**Results for films that contain oxygen: minimum direct gap and mean nearest-neighbour distance**

The following table gives the minimum direct gap and mean nearest-neighbour distance of 7 films that contain oxygen. Every value in it was calculated with PBE+U in SIESTA.

| crystal | crystal structure | film | minimum direct gap (eV) | mean nearest-neighbour distance (Å) |
|---|---|---|---|---|
| Zr2Ti2SeO7(100) | – | 8 Å, Se at the surface | 2.9 | 1.990 |
| Zr2Ti2SO7(100) | – | 8 Å, S at the surface | 3.1 | 1.978 |
| HfTiO4(100) | I-4m2 | 3.9 Å | 4.0 | 1.921 |
| ZrTiO4(001) | P2/c | 5.1 Å | 3.1 | 1.913 |
| TiO2(001) | Pbcn | 9.8 Å | 2.6 | 1.875 |
| Cu2O(111) | Pn-3m | 5.0 Å | 1.0 | 1.870 |
| BiVO4(110) | I4_1/amd | 5.2 Å | 3.2 | 1.831 |

I can make out no clear relation between minimum direct gap and mean nearest-neighbour distance in this table. At one end of the range in mean nearest-neighbour distance stands Zr2Ti2SeO7(100) with 1.990 Å, at the other BiVO4(110) with 1.831 Å.